**A survey of crystals of four elements by calculated transverse speed of sound, mean nearest-neighbour distance and elastic constant C33**

For 8 crystals of four elements, the transverse speed of sound, mean nearest-neighbour distance and elastic constant C33 listed here were calculated with r2SCAN, using the unnamed plane-wave code.

```
crystal,structure,transverse speed of sound (km/s),mean nearest-neighbour distance (Å),C33 (GPa)
ScAl2InN4,P4/mmm,5.4,2.146,370
CuSnPF,P4/mmm,2.6,2.242,313
Zr2HfC2N,P3m1,4.6,2.298,484
ZnAlInSe4,I-4,2.2,2.445,59
Ga2InAs2P,P3m1,2.8,2.464,149
Zn2SiSnP4,I-4,3.5,2.323,128
Gd4BiSbO4,P4/mmm,2.0,2.513,116
GaInAg2S4,I-4,1.9,2.380,74
```

Broadly, the mean nearest-neighbour distance and the elastic constant C33 move in opposite directions, with some exceptions. An exception appears with Ga2InAs2P and GaInAg2S4. Although Ga2InAs2P has the larger mean nearest-neighbour distance (2.464 Å against 2.380 Å), its elastic constant C33 of 149 GPa is higher than the 74 GPa of GaInAg2S4.